For 10 point defects in crystals that contain nitrogen I ran TASK calculations in VASP 6.6.1. The table shows the resulting maximum atomic spin moment and maximum gap near the Fermi level. I took the crystal structures from an earlier relaxation with r2SCAN and did not relax them again.

| crystal | crystal structure | defect | max. spin moment of an atom (μB) | max. gap near the Fermi level (eV) |
|---|---|---|---|---|
| AlN | zinc blende | Mn-doped, cell of 54 atoms | 3.80 | 2.64 |
| MgSiN2 | Pna2_1 | V-doped, cell of 32 atoms | 1.07 | 2.43 |
| SiGe5N8 | Pm | Ge vacancy (site 3 of 5), cell of 27 atoms | 0.70 | 1.91 |
| SiGe3Sn2N8 | R3m | Ge vacancy, cell of 27 atoms | 0.62 | 0.77 |
| GaN | zinc blende | Ag-doped, cell of 32 atoms | 0.40 | 1.81 |
| CdSiN2 | Pna2_1 | C-doped, cell of 32 atoms | 0.32 | 1.50 |
| Mg3MoN4 | Pmn2_1 | Ag-doped, cell of 32 atoms | 0.25 | 2.85 |
| Si3N4 | P31c | In-doped, cell of 28 atoms | 0.22 | 5.38 |
| BeSiN2 | Pna2_1 | In-doped, cell of 32 atoms | 0.22 | 6.05 |
| ZnN6 | C2 | Ag interstitial, cell of 29 atoms | 0.19 | 1.85 |

In-doped BeSiN2 has the largest maximum gap near the Fermi level in the table at 6.05 eV, and the Ge vacancy in SiGe3Sn2N8 has the smallest maximum gap near the Fermi level at 0.77 eV. The maximum atomic spin moment tells you little about the maximum gap near the Fermi level in this table. I don't see a consistent pattern.